## Mean nearest-neighbour distance and electron affinity across films that contain silicon

For 6 films that contain silicon, the table gives the mean nearest-neighbour distance and electron affinity as calculated with HSE06 in VASP.

```
crystal          crystal structure    film  mean nearest-neighbour distance (Å)  electron affinity (eV)
LiInSi2O6(001)                C2/c  10.1 Å                               1.6795                   3.714
SiGeN2O(010)                    Cc  11.3 Å                               1.6768                   3.469
CdAg2SiTe4(100)              I-42m   9.4 Å                               2.5939                   4.561
SiN2(001)                     Pa-3  11.1 Å                               1.5878                   1.853
Cu2SiSeS2(010)                Imm2  22.0 Å                               2.1965                   3.872
GaSiO3(10-11)                P-31m  10.1 Å                               1.7576                   3.076
```

In most cases, the crystal with the larger electron affinity also has the larger mean nearest-neighbour distance. LiInSi2O6(001) departs from this trend: its electron affinity is larger than that of GaSiO3(10-11) (3.714 eV against 3.076 eV), yet its mean nearest-neighbour distance is smaller (1.6795 Å against 1.7576 Å). Of all crystals listed, CdAg2SiTe4(100) shows the largest electron affinity, at 4.561 eV, while SiN2(001) shows the smallest, at 1.853 eV.